Degree of spin polarisation near the Fermi level and net spin moment per atom of crystals of three elements

Calculations with SCAN in VASP give the degree of spin polarisation near the Fermi level and net spin moment per atom of the 8 crystals of three elements listed in the table below. The crystal structures had been relaxed beforehand with another method, PBEsol.

```json
[
  {"crystal": "VCrBi2 (P-3m1)", "degree of spin polarisation (%)": 38, "net moment per atom (μB)": 1.25},
  {"crystal": "TiVO4 (I-4m2)", "degree of spin polarisation (%)": 100, "net moment per atom (μB)": 0.17},
  {"crystal": "Fe6NiPt (P4/mmm)", "degree of spin polarisation (%)": 62, "net moment per atom (μB)": 2.27},
  {"crystal": "CoCu2Pt (P4mm)", "degree of spin polarisation (%)": 37, "net moment per atom (μB)": 0.51},
  {"crystal": "AlCoCu2 (P4mm)", "degree of spin polarisation (%)": 30, "net moment per atom (μB)": 0.25},
  {"crystal": "Mn2ZnAl (P4/mmm)", "degree of spin polarisation (%)": 50, "net moment per atom (μB)": 1.47},
  {"crystal": "TiCo4Mo (F-43m)", "degree of spin polarisation (%)": 7, "net moment per atom (μB)": 1.10},
  {"crystal": "MnAlGe (P4/nmm)", "degree of spin polarisation (%)": 26, "net moment per atom (μB)": 0.71}
]
```

Of all the crystals in the table, TiVO4 has the highest degree of spin polarisation near the Fermi level, 100 %, and TiCo4Mo the lowest, 7 %. Between the degree of spin polarisation near the Fermi level and the net spin moment per atom no clear relation can be seen in this table. The 3 crystals that contain cobalt have a mean degree of spin polarisation near the Fermi level of 25 %, the others one of 55 %.